Crystals that contain arsenic: maximum atomic spin moment and band gap on the k-point mesh

The table lists the maximum atomic spin moment and band gap on the k-point mesh of 11 crystals that contain arsenic, which we calculate with r2SCAN in VASP 6.6.1. A relaxation with PBE+U precedes these calculations and fixes the structures. Gaps under 0.1 eV are given as zero. The column for mean atomic mass follows directly from each formula and involves no calculation of the crystal.

```
crystal              mean atomic mass (u)  max. spin moment of an atom (μB)  gap on the k-point mesh (eV)
Fe2AsO5 (C2/c)                       33.3                               4.0                          0.00
Co3As4O14 (P-1)                      33.4                               3.0                          0.00
MnZn2As2O9 (I4cm)                    34.3                               2.6                          0.00
InCo2AsO6 (R3)                       40.4                               2.6                          0.00
Mn2FeAs2O8 (P2_1/c)                  34.1                               4.5                          0.49
MnAsO2F2 (C2/c)                      33.3                               3.8                          0.78
MnGa2As3O12 (C2)                     34.0                               3.7                          1.07
BaCo2As2O8 (R-3)                     41.0                               2.7                          1.24
Rb2FeAs2O7 (Cc)                      40.7                               3.6                          1.36
K2Fe2As2O9 (P-1)                     32.2                               4.0                          2.44
CaMn2As2O8 (R-3)                     32.9                               4.6                          2.49
```

Crystals with a larger maximum atomic spin moment mostly have a lower mean atomic mass. One exception involves Mn2FeAs2O8 and MnAsO2F2. The maximum atomic spin moment of Mn2FeAs2O8 is larger (4.5 μB against 3.8 μB), but its mean atomic mass is higher (34.1 u against 33.3 u).

The tendency also fails for Rb2FeAs2O7 and MnZn2As2O9. Here Rb2FeAs2O7 reaches 3.6 μB in maximum atomic spin moment against 2.6 μB for MnZn2As2O9, so its maximum atomic spin moment is larger, yet its mean atomic mass is higher, with 40.7 u against 34.3 u. The 3 crystals that contain cobalt have a mean maximum atomic spin moment of 2.8 μB, the others one of 3.9 μB.